# Results for crystals that contain aluminium: elastic constant C11, elastic constant C12, elastic constant C13 and elastic constant C33

Listed below are the elastic constant C11, elastic constant C12, elastic constant C13 and elastic constant C33 of 8 crystals that contain aluminium, each of them calculated at the SG4 level with VASP 6.6.1.

| crystal | C11 (GPa) | C12 (GPa) | C13 (GPa) | C33 (GPa) |
|---|---|---|---|---|
| AlO (I4/mmm) | 171.48 | 217 | 63.50 | 206 |
| Sc2AlGa (P4/mmm) | 169.78 | 0 | 73.52 | 98 |
| Al2CoRu (P4/mmm) | 325.62 | 132 | 143.16 | 343 |
| AlAgTe2 (P-4m2) | 75.97 | 30 | 43.46 | 66 |
| Al4GaAs3N2 (I-4m2) | 182.16 | 66 | 78.91 | 138 |
| Al4GaAs3P2 (I-4m2) | 142.56 | 33 | 59.50 | 116 |
| AlTlAsP (R3m) | 113.14 | 44 | 35.75 | 118 |
| Al4GaSb2As3 (I-4m2) | 118.01 | 29 | 49.70 | 91 |

There is a general tendency for the elastic constant C13 to increase along with the elastic constant C11: a higher elastic constant C11 usually goes together with a higher elastic constant C13. The comparison between AlO and Sc2AlGa does not fit this picture. The elastic constant C11 of AlO is 171.48 GPa, higher than the 169.78 GPa of Sc2AlGa, but the elastic constant C13 of AlO is lower, at 63.50 GPa compared with 73.52 GPa. The highest elastic constant C13 in the table is found for Al2CoRu, namely 143.16 GPa, and the lowest for AlTlAsP, namely 35.75 GPa.